### Crystals of space group Cm compared by band gap, effective electron mass and effective hole mass

We ran PBEsol calculations in VASP for 13 crystals of space group Cm, and the table gives their band gap, effective electron mass and effective hole mass.

\begin{tabular}{lrrr}
\hline
crystal & band gap (eV) & electron mass (mₑ) & hole mass (mₑ) \\
\hline
Al5In2Sb6As & 0.584 & 0.07 & 0.1 \\
Zn5Te4Se & 1.081 & 0.08 & 0.2 \\
MgZn4CdTe6 & 1.072 & 0.09 & 0.3 \\
Zn3HgS4 & 1.131 & 0.13 & 0.4 \\
Hg2PbTe2Se & 0.412 & 0.16 & 0.5 \\
Al2Ga3N5 & 2.549 & 0.22 & 0.5 \\
Sc4Al3N7 & 0.605 & 0.34 & 0.4 \\
HfSi2SnO8 & 2.986 & 0.40 & 1.9 \\
Al3B3PN5 & 1.006 & 0.48 & 0.5 \\
Y3AlSi6N8O6 & 2.348 & 0.51 & 1.8 \\
Sc2SiSnO7 & 3.937 & 0.61 & 2.1 \\
YSc3Al2N6 & 2.023 & 0.66 & 0.6 \\
TiGeN2O & 2.094 & 1.51 & 1.6 \\
\hline
\end{tabular}

Sc2SiSnO7 tops the table in effective hole mass with 2.1 mₑ, while Al5In2Sb6As comes last with 0.1 mₑ. The effective electron mass and the effective hole mass tend to rise together: a larger effective electron mass usually comes with a larger effective hole mass. The tendency does not hold for YSc3Al2N6 and HfSi2SnO8. The effective electron mass of YSc3Al2N6 is larger, at 0.66 mₑ against 0.40 mₑ, but its effective hole mass is smaller: 0.6 mₑ against 1.9 mₑ. The 4 crystals that contain oxygen have a mean effective hole mass of 1.9 mₑ. The others average 0.4 mₑ.